**Crystals that contain arsenic and their calculated formation energy and estimated Vickers hardness**

The following table gives the calculated formation energy and estimated Vickers hardness for each of 14 crystals that contain arsenic. All values were obtained with PET-OMat-S in UPET.

\begin{tabular}{lrrr}
\hline
crystal & structure & formation energy (eV/atom) & estimated Vickers hardness (GPa) \\
\hline
Al2In3Sb4As & R3m & -0.121 & 3 \\
In2SbAs & Pmn2\_1 & -0.164 & 3 \\
In4SbAsP2 & C2 & -0.174 & 4 \\
In2AsP & R3m & -0.225 & 4 \\
In4AsP3 & P-43m & -0.228 & 5 \\
Al3Ga3Sb4As2 & Cm & -0.216 & 5 \\
AlGaIn4As3P3 & Cm & -0.279 & 5 \\
Ga4SbAs3 & Amm2 & -0.260 & 5 \\
GaB2Sb2As & P3m1 & 0.335 & 5 \\
Ga5SbAs4 & R3m & -0.273 & 5 \\
Ga4SbAs2P & Pmm2 & -0.282 & 6 \\
Al5As4P & R3m & -0.505 & 6 \\
Al4As3P & Cm & -0.510 & 6 \\
Al5Ga2InAs2N6 & Imm2 & -0.599 & 9 \\
\hline
\end{tabular}

A general tendency may be observed here: the higher the estimated Vickers hardness, the lower, as a rule, the formation energy. Consider, as a counterexample, GaB2Sb2As and In2AsP. The estimated Vickers hardness is 5 GPa for GaB2Sb2As and 4 GPa for In2AsP, whereas the formation energy is 0.335 eV/atom and -0.225 eV/atom, so the formation energy of GaB2Sb2As is higher despite its higher estimated Vickers hardness. The highest formation energy in the table belongs to GaB2Sb2As (0.335 eV/atom), the lowest to Al5Ga2InAs2N6 (-0.599 eV/atom).